The table lists the band gap, ionisation energy and electron affinity of 10 sheets that contain sulfur. All values were calculated with LDA in GPAW. Structures were not relaxed in this step. They had been relaxed beforehand with PBEsol.

| crystal | band gap (eV) | ionisation energy (eV) | electron affinity (eV) |
|---|---|---|---|
| SnPHS3 | 2.02 | 5.955 | 3.932 |
| RhSbS4 | 0.18 | 5.890 | 5.715 |
| BiSb3Te4S2 | 0.69 | 5.279 | 4.587 |
| GeSnSb4S8 | 0.47 | 5.590 | 5.123 |
| SrBiS2F | 0.71 | 5.363 | 4.658 |
| MnBi2S4 | 0.57 | 5.620 | 5.049 |
| Sn3SO6 | 2.18 | 5.824 | 3.644 |
| BiSb3Te4SeS | 0.62 | 5.229 | 4.613 |
| TaRhS4 | 0.29 | 5.990 | 5.697 |
| SiSnSe2S2 | 0.48 | 6.096 | 5.619 |

The table shows a tendency. A larger band gap usually comes with a smaller electron affinity. Compare SrBiS2F with BiSb3Te4S2. SrBiS2F has the larger band gap of the two, 0.71 eV against 0.69 eV. Its electron affinity is still larger, 4.658 eV against 4.587 eV. This pair is an exception.